The following values of the effective electron mass and band gap refer to 10 crystals of space group R3m and were obtained from WC calculations performed with FLEUR. All structures used here were previously relaxed with PBEsol.

```
crystal	electron mass (mₑ)	band gap (eV)
Al2AsP	0.312	1.3
YGaN2	0.154	1.1
InAlN2	0.129	0.8
AlInAs2	0.040	0.5
ScAlN2	1.765	3.0
YAl2InN4	0.481	1.2
MgTiO3	0.438	2.3
B12SbP	0.343	2.6
GaInP2	0.076	0.6
MgCdSeS	0.154	1.6
```

The band gap ranges from 0.5 eV for AlInAs2 to 3.0 eV for ScAlN2. Taken as a whole, the data suggest that a larger effective electron mass is usually accompanied by a larger band gap. The tendency does not hold for YAl2InN4 and B12SbP. With an effective electron mass of 0.481 mₑ, YAl2InN4 exceeds B12SbP (0.343 mₑ) in this respect, but its band gap of 1.2 eV is smaller than that of B12SbP, which is 2.6 eV. Of the crystals listed, 4 contain indium. Their band gap averages 0.8 eV, while the remaining crystals average 2.0 eV.

Calculations with WC typically yield band gaps below the measured ones.